The substitution energy and distance to the site's neighbours given below for 11 point defects in crystals that contain platinum come from calculations with PBEsol in the unnamed code.

| crystal | crystal structure | defect | substitution energy (eV) | mean distance to neighbours (Å) |
|---|---|---|---|---|
| PtSi | Pnma | Cu-doped, cell of 32 atoms | 1.51 | 2.62 |
| PdPt3Si2Ge2 | Pm | Ga-doped, cell of 32 atoms | -0.18 | 2.66 |
| PtGeSe2S2 | – | Sb-doped, sheet, cell of 36 atoms | 1.30 | 2.65 |
| Al4NiPt3 | R3 | Co-doped, cell of 32 atoms | 0.62 | 2.54 |
| AgPt3 | Cu3Au type | Ir-doped, cell of 32 atoms | 0.72 | 2.77 |
| ZrPtSi2 | Pmn2_1 | Ir-doped, cell of 32 atoms | -0.06 | 2.52 |
| HgPt5P | P4/mmm | Ir-doped, cell of 28 atoms | 1.17 | 2.85 |
| ScPtSb | half-Heusler | Zr-doped, cell of 48 atoms | 1.21 | 2.71 |
| MnNi9Pt2 | Cmmm | Co-doped, cell of 24 atoms | 0.34 | 2.48 |
| MnPt | P4/mmm | Fe-doped, cell of 32 atoms | 0.31 | 2.69 |
| CuPt7 | Fm-3m | Pd-doped, cell of 32 atoms | 0.01 | 2.74 |

Of all the crystals listed, Cu-doped PtSi has the highest substitution energy (1.51 eV) and Ga-doped PdPt3Si2Ge2 the lowest (-0.18 eV). Sorting the crystals by distance to the site's neighbours gives no clear ordering of the substitution energy.